**Films with (010) faces: net spin moment per atom and density of states near the Fermi level**

LDA calculations in SIESTA give the net spin moment per atom and density of states near the Fermi level of the 11 films with (010) faces listed here. The crystal structures come from an earlier relaxation with PBE.

```json
[
  {"crystal": "MnFe6Co(010)", "crystal structure": "–", "film": "8 Å, Mn at the surface", "net moment per atom (μB)": 2.47, "DOS within 0.2 eV of the Fermi level (states/eV per atom)": 1.1},
  {"crystal": "Fe3Co(010)", "crystal structure": "–", "film": "8 Å, Co at the surface", "net moment per atom (μB)": 2.38, "DOS within 0.2 eV of the Fermi level (states/eV per atom)": 1.0},
  {"crystal": "Nb5Mn3Fe2(010)", "crystal structure": "–", "film": "11 Å, Fe at the surface", "net moment per atom (μB)": 0.39, "DOS within 0.2 eV of the Fermi level (states/eV per atom)": 1.1},
  {"crystal": "NbMn(010)", "crystal structure": "–", "film": "11 Å, Mn at the surface", "net moment per atom (μB)": 0.38, "DOS within 0.2 eV of the Fermi level (states/eV per atom)": 1.2},
  {"crystal": "Ni2AgAu(010)", "crystal structure": "C2/m", "film": "5.5 Å", "net moment per atom (μB)": 0.26, "DOS within 0.2 eV of the Fermi level (states/eV per atom)": 1.5},
  {"crystal": "CoNiB(010)", "crystal structure": "Ima2", "film": "9.9 Å", "net moment per atom (μB)": 0.15, "DOS within 0.2 eV of the Fermi level (states/eV per atom)": 1.0},
  {"crystal": "VBiN2F2(010)", "crystal structure": "Cmmm", "film": "15.1 Å", "net moment per atom (μB)": 0.11, "DOS within 0.2 eV of the Fermi level (states/eV per atom)": 0.6},
  {"crystal": "TiRuO4(010)", "crystal structure": "Cmmm", "film": "13.3 Å", "net moment per atom (μB)": 0.10, "DOS within 0.2 eV of the Fermi level (states/eV per atom)": 0.6},
  {"crystal": "CoPtSi2(010)", "crystal structure": "–", "film": "7 Å, Co at the surface", "net moment per atom (μB)": 0.00, "DOS within 0.2 eV of the Fermi level (states/eV per atom)": 0.6},
  {"crystal": "Al6CoIr5(010)", "crystal structure": "Cmmm", "film": "19.1 Å", "net moment per atom (μB)": 0.00, "DOS within 0.2 eV of the Fermi level (states/eV per atom)": 0.3},
  {"crystal": "TiPtSi2(010)", "crystal structure": "–", "film": "7 Å, Ti at the surface", "net moment per atom (μB)": 0.00, "DOS within 0.2 eV of the Fermi level (states/eV per atom)": 0.7}
]
```

The mean net spin moment per atom is 1.75 μB among the 3 crystals that contain iron and 0.12 μB among the rest. A higher density of states near the Fermi level tends to go with a larger net spin moment per atom. Compare Ni2AgAu(010) with Fe3Co(010): density of states near the Fermi level 1.5 states/eV per atom against 1.0 states/eV per atom, net spin moment per atom 0.26 μB against 2.38 μB. The density of states near the Fermi level of Ni2AgAu(010) is higher, and still its net spin moment per atom is smaller. TiPtSi2(010) is a further exception: its density of states near the Fermi level is higher than that of VBiN2F2(010) (0.7 states/eV per atom against 0.6 states/eV per atom), yet its net spin moment per atom is smaller (0.00 μB against 0.11 μB).